Calculated density and volume per atom of crystals that contain gallium

We calculated the density and volume per atom of 8 crystals that contain gallium with PET-OMat-S. The calculations were run in UPET. The results are in the table. Unlike the other columns, the mean atomic mass is not calculated. It is taken from the formula.

| crystal | structure | density (g/cm³) | volume per atom (Å³) | mean atomic mass (u) |
|---|---|---|---|---|
| CaLiGa | P-6m2 | 2.7 | 23.53 | 38.91 |
| Ga3BSbP3 | P3m1 | 4.5 | 20.20 | 54.33 |
| LiMgGa2Ge2 | P3m1 | 4.6 | 18.81 | 52.66 |
| Sc3AlGaN5 | Imm2 | 4.7 | 10.61 | 30.16 |
| ScGaO3 | I4/mcm | 5.1 | 10.66 | 32.54 |
| Ga2In4Sb5N | P3m1 | 5.5 | 30.95 | 101.79 |
| GaCuSi | P4/nmm | 5.5 | 16.11 | 53.78 |
| Al3Ga3Cu2 | P-4m2 | 5.6 | 15.50 | 52.15 |

Ga2In4Sb5N has the largest volume per atom in the table, at 30.95 Å³. Sc3AlGaN5 has the smallest volume per atom, at 10.61 Å³. In most cases, a larger volume per atom goes with a higher mean atomic mass. There may be exceptions. Compare CaLiGa with GaCuSi. The volume per atom is larger for CaLiGa (23.53 Å³) than for GaCuSi (16.11 Å³). But the mean atomic mass of CaLiGa (38.91 u) is lower than that of GaCuSi (53.78 u).